We calculated the formation energy and Poisson's ratio of 6 crystals of space group C2/m with PBEsol, using VASP, and collected the results in the table.

```
crystal  formation energy (eV/atom)  Poisson's ratio
LiCrS2                      -1.0304             0.22
Sc3AlN4                     -1.8365             0.21
W6C5                         0.0668             0.27
Mg3BiSb                     -0.3035             0.32
Sc3InN4                     -1.4996             0.23
Sc3GaN4                     -1.5683             0.24
```

Compare the formation energy and Poisson's ratio columns: a higher formation energy tends to go with a higher Poisson's ratio. Sc3GaN4 and LiCrS2 break the rule: LiCrS2 has a higher formation energy (-1.0304 eV/atom against -1.5683 eV/atom) and still a lower Poisson's ratio (0.22 against 0.24). Here a step down the group does not always shift the Poisson's ratio the same way: Sc3AlN4 0.21, Sc3GaN4 0.24, Sc3InN4 0.23.